Outward shift of the neighbours and maximum shift of a host atom of selenium vacancies

This section treats 9 selenium vacancies. The table gives their outward shift of the neighbours and maximum shift of a host atom, each computed with PET-OMat-S in UPET 0.3.1.

| crystal | crystal structure | defect | mean outward shift of neighbours (Å) | max. shift of a host atom (Å) |
|---|---|---|---|---|
| Pb2SeS | P4/mmm | Se vacancy, cell of 31 atoms | −0.09 | 0.1 |
| SrLi4Se2I2 | P4/mmm | Se vacancy, cell of 35 atoms | 0.04 | 0.1 |
| Pb2TeSe | C2/m | Se vacancy (site 2 of 2), cell of 35 atoms | 0.16 | 0.2 |
| Ga8Se7S | – | Se vacancy (site 1 of 3), sheet, cell of 31 atoms | −0.13 | 0.5 |
| Cd4SeS3 | Pmm2 | Se vacancy, cell of 31 atoms | −0.20 | 0.7 |
| Zn6Se5S | P3m1 | Se vacancy (site 1 of 5), cell of 47 atoms | −0.27 | 0.7 |
| ZnCd5Se6 | R3 | Se vacancy (site 1 of 4), cell of 23 atoms | −0.25 | 0.7 |
| CdSe | wurtzite | Se vacancy, cell of 35 atoms | −0.28 | 0.8 |
| MnZnSe2 | R3m | Se vacancy (next to 3 Mn and 1 Zn), cell of 27 atoms | −0.42 | 0.9 |

A larger outward shift of the neighbours tends to go with a smaller maximum shift of a host atom in this table. One exception concerns the Se vacancy in Pb2TeSe and the Se vacancy in Pb2SeS: the Se vacancy in Pb2TeSe has the larger outward shift of the neighbours, 0.16 Å compared with −0.09 Å, but its maximum shift of a host atom, 0.2 Å, is larger than the 0.1 Å of the Se vacancy in Pb2SeS. For the 3 crystals that contain zinc, the maximum shift of a host atom averages 0.8 Å. The remaining crystals average 0.4 Å.